The table lists 16 elemental crystals with their Fermi velocity, density of states near the Fermi level, density and mean nearest-neighbour distance, calculated with AM05 in SIESTA.

```
crystal,structure,mean Fermi velocity (×10⁵ m/s),DOS within 0.2 eV of the Fermi level (states/eV per atom),density (g/cm³),mean nearest-neighbour distance (Å)
Au,fcc,13.8,0.276,18.99,2.899
Ta,hcp,5.2,1.224,16.61,2.870
Rh,fcc,6.2,1.291,12.65,2.673
Pd,bcc,4.8,1.256,12.13,2.665
Tl,hcp,11.1,0.437,11.45,3.407
Ag,bcc,13.9,0.277,10.53,2.806
Cu,P6_3/mmc,10.4,0.304,9.45,2.507
Cu,fcc,11.4,0.285,9.44,2.510
Ni,fcc,2.9,1.689,9.39,2.448
Nb,bcc,5.8,1.457,8.78,2.836
Nb,hcp,5.1,1.329,8.54,2.841
La,hcp,3.3,1.836,6.44,3.694
Ti,fcc,3.5,1.656,4.72,2.876
Si,I4_1/amd,12.7,0.353,3.12,2.479
Mg,bcc,11.6,0.409,1.80,3.077
Mg,fcc,11.5,0.463,1.78,3.175
```

Fermi velocity: maximum for Ag (13.9 ×10⁵ m/s), minimum for Ni (2.9 ×10⁵ m/s). Where the density of states near the Fermi level is higher, the Fermi velocity is mostly lower. Against the tendency, the Fermi velocity of Nb (bcc) is higher than that of Pd (5.8 ×10⁵ m/s against 4.8 ×10⁵ m/s), although Nb (bcc) has the higher density of states near the Fermi level (1.457 states/eV per atom against 1.256 states/eV per atom). A further exception is found for Mg (fcc) and Cu (P6_3/mmc): Mg (fcc) has the higher density of states near the Fermi level (0.463 states/eV per atom against 0.304 states/eV per atom), yet its Fermi velocity is higher than that of Cu (P6_3/mmc) (11.5 ×10⁵ m/s against 10.4 ×10⁵ m/s).